Using VASP, the density, volume per atom and effective electron mass of the 12 crystals that contain tellurium collected in this table were computed with LAK.

| crystal | density (g/cm³) | volume per atom (Å³) | electron mass (mₑ) |
|---|---|---|---|
| BeTeO4 (I-4) | 3.7 | 14.9 | 0.602 |
| Sr2WTeO8 (I-4) | 5.7 | 15.1 | 0.962 |
| WPb2TeO8 (I-4) | 7.5 | 15.7 | 1.336 |
| Pb2TeO5 (C2/m) | 7.2 | 18.0 | 0.609 |
| Mg4TeS3 (Cm) | 2.6 | 25.3 | 0.303 |
| Zn2TeSe (P3m1) | 5.2 | 26.9 | 0.143 |
| Zn2TeSe (P-4m2) | 5.2 | 26.9 | 0.125 |
| Mg2Cd2TeSe3 (Cm) | 4.4 | 30.2 | 0.184 |
| MgZn3Te4 (Pmm2) | 4.9 | 31.2 | 0.138 |
| Mg4Te3S (Cm) | 3.4 | 31.3 | 0.300 |
| MgZnTe2 (R3m) | 4.4 | 32.4 | 0.145 |
| Cd6Te3Se2S (P3m1) | 5.2 | 33.2 | 0.104 |

With 1.336 mₑ, WPb2TeO8 shows the largest effective electron mass in the table, while the smallest effective electron mass, 0.104 mₑ, belongs to Cd6Te3Se2S. There is a general tendency for the volume per atom to be smaller where the effective electron mass is larger. An exception is Mg4Te3S: its effective electron mass (0.300 mₑ) is larger than that of Zn2TeSe (P-4m2) (0.125 mₑ), yet its volume per atom, 31.3 Å³, is larger than that of Zn2TeSe (P-4m2) (26.9 Å³). A mean effective electron mass of 0.877 mₑ is found for the 4 entries that contain oxygen, while the remaining entries give 0.180 mₑ.